Crystals of space group P-6m2 that contain nitrogen compared by formation energy and lattice parameter a

The table lists the formation energy and lattice parameter a of 8 crystals of space group P-6m2 that contain nitrogen, calculated with r2SCAN in GPAW 26.7.0.

\begin{tabular}{lrr}
\hline
crystal & formation energy (eV/atom) & a (Å) \\
\hline
Zr5Hf3N8 & -1.90 & 3.1684 \\
TaNb4N5 & -1.34 & 2.9475 \\
YAlN2 & -1.23 & 3.7334 \\
TaVN2 & -1.04 & 2.8582 \\
V2SiS2N2 & -0.94 & 3.0150 \\
NbMo2N3 & -0.70 & 2.8747 \\
W2Mo5N7 & -0.35 & 2.8605 \\
W4Mo3N7 & -0.29 & 2.8573 \\
\hline
\end{tabular}

The lattice parameter a ranges from 2.8573 Å for W4Mo3N7 to 3.7334 Å for YAlN2. As a rule, a higher formation energy goes with a smaller lattice parameter a in this table. NbMo2N3 runs against this: its formation energy is higher than that of TaVN2 (−0.70 eV/atom against −1.04 eV/atom), but its lattice parameter a is larger (2.8747 Å against 2.8582 Å). The lattice parameter a averages 2.8642 Å over the 3 crystals that contain molybdenum and 3.1445 Å over all others.